Crystals of four elements: formation energy and volume per atom

The table lists the formation energy and volume per atom of 13 crystals of four elements, calculated with r2SCAN+D3(BJ) in VASP. The column of mean atomic mass is derived from the formula alone.

\begin{tabular}{lrrr}
\hline
crystal & formation energy (eV/atom) & volume per atom (Å³) & mean atomic mass (u) \\
\hline
In8Te4Se3S (P3m1) & -0.539 & 32.26 & 106 \\
In4Te2SeS (P3m1) & -0.542 & 31.74 & 103 \\
Na2La2AsCl5 (I4/mmm) & -2.124 & 31.34 & 58 \\
HfSnTe2Se2 (Pm) & -0.738 & 29.51 & 118 \\
Ga8Te3Se3S2 (Pm) & -0.576 & 25.92 & 78 \\
Hf2TiTe2Se4 (P3m1) & -1.250 & 25.88 & 108 \\
GaIn2Se2S2 (P3m1) & -0.638 & 25.53 & 74 \\
SiSn3Se4S4 (P-3m1) & -0.446 & 23.31 & 69 \\
Nb2MoSnSe8 (Pmm2) & -0.622 & 22.90 & 86 \\
HfTiSe2S2 (P2/m) & -1.578 & 22.07 & 75 \\
TiWSe3S (P3m1) & -0.950 & 20.51 & 83 \\
MgCd2SnO4 (Amm2) & -1.565 & 14.83 & 54 \\
B4AsPN2 (P1) & -0.290 & 10.09 & 22 \\
\hline
\end{tabular}

The volume per atom does not follow the formation energy in any clear way. Of the crystals, 10 contain selenium. Their mean formation energy is -0.788 eV/atom, against -1.326 eV/atom for the others. B4AsPN2 has the highest formation energy in the table, -0.290 eV/atom, and Na2La2AsCl5 the lowest, -2.124 eV/atom.